The table covers 11 calcium-doped crystals. Their distance to the site's neighbours and maximum atomic spin moment were not measured but calculated, using PBEsol as implemented in the unnamed code.

```
crystal    crystal structure                      defect  mean distance to neighbours (Å)  max. spin moment of an atom (μB)
Co                       fcc  Ca-doped, cell of 27 atoms                            2.591                             1.674
LiLa2FeO6                R-3  Ca-doped, cell of 40 atoms                            2.603                             2.203
ZrO2                  Pca2_1  Ca-doped, cell of 24 atoms                            2.347                             0.368
Sr2LaRuO6                R-3  Ca-doped, cell of 40 atoms                            2.281                             1.377
Ga2O3                   C2/m  Ca-doped, cell of 30 atoms                            2.128                             0.158
NiO                     R-3m  Ca-doped, cell of 28 atoms                            2.238                             1.324
La2MgMnO6                R-3  Ca-doped, cell of 40 atoms                            2.174                             2.457
ScTaO4                  P2/c  Ca-doped, cell of 24 atoms                            2.278                             0.111
Gd2O3                   Ia-3  Ca-doped, cell of 40 atoms                            2.366                             6.761
ScNbO4                  P2/c  Ca-doped, cell of 24 atoms                            2.283                             0.090
YNbO4                   P2/c  Ca-doped, cell of 24 atoms                            2.409                             0.057
```

At the two ends of the range of distance to the site's neighbours stood Ca-doped LiLa2FeO6 with 2.603 Å and Ca-doped Ga2O3 with 2.128 Å. Across these crystals, the distance to the site's neighbours and the maximum atomic spin moment varied without any clear relation to each other.